Results for point defects in crystals that contain nitrogen: outward shift of the neighbours, defect formation energy and maximum shift of a host atom

For 7 point defects in crystals that contain nitrogen, I calculated the outward shift of the neighbours, defect formation energy and maximum shift of a host atom with PBE in VASP 6.6.1, and the results are in the table below.

\begin{tabular}{lrrrrr}
\hline
crystal & crystal structure & defect & mean outward shift of neighbours (Å) & defect formation energy (eV) & max. shift of a host atom (Å) \\
\hline
AlN & zinc blende & N vacancy, cell of 31 atoms & 0.01 & 2.956 & 0.013 \\
Si3N4 & P6\_3/m & N-on-Si antisite, cell of 28 atoms & -0.02 & 7.380 & 0.229 \\
ScAlN2 & R-3m & Sc vacancy, cell of 27 atoms & 0.09 & 8.232 & 0.092 \\
YScAlN3 & Pm & Al vacancy (6-fold site), cell of 23 atoms & 0.15 & 7.714 & 0.209 \\
Al3Ga3As5N & Pmm2 & Al vacancy (site 3 of 3), cell of 23 atoms & -0.15 & 3.474 & 0.194 \\
AlGaAsN & P3m1 & As vacancy (next to 1 Al and 3 Ga), cell of 31 atoms & -0.37 & 1.191 & 0.424 \\
AlGa5N6 & Cm & N vacancy (site 2 of 6), cell of 35 atoms & -0.06 & 3.680 & 0.074 \\
\hline
\end{tabular}

Broadly speaking, a crystal with a higher defect formation energy also has a larger outward shift of the neighbours, but the pattern is not strict. The N vacancy in AlGa5N6 doesn't follow this. Its defect formation energy is higher than that of the N vacancy in AlN (3.680 eV against 2.956 eV), yet its outward shift of the neighbours, -0.06 Å, is smaller than the 0.01 Å of the N vacancy in AlN. The defect energies are for neutral defects, with atoms exchanged with the pure elements.